Results for crystals that contain gallium: density and mean nearest-neighbour distance

All values in the table come from PBE calculations in VASP, and they cover the density and mean nearest-neighbour distance of 11 crystals that contain gallium. Densities from PBE tend to be slightly too low, because the volumes it gives are usually slightly larger than measured. These results don't settle which of the crystals can be made. A few of them exist only on paper.

```
crystal     structure  density (g/cm³)  mean nearest-neighbour distance (Å)
Ga5Co2Ru3        R-3m             9.68                                2.515
GaIn2Sb2P        C2/m             5.87                                2.683
GaInBiI        P6_3mc             5.70                                2.884
GaInB2N4          R3m             5.62                                1.700
GaIn3Se3S3         P1             5.21                                2.535
AlGa5Sb6         P3m1             5.08                                2.692
Ga2InSb2P        P3m1             5.06                                2.582
TiGaInAs3        P3m1             4.85                                2.541
Ga2InAsP2       I-4m2             4.58                                2.452
Al3GaSb4          R3m             4.38                                2.696
GaCuS2           P3m1             4.20                                2.271
```

The mean nearest-neighbour distance and the density don't seem to be related in any clear way here.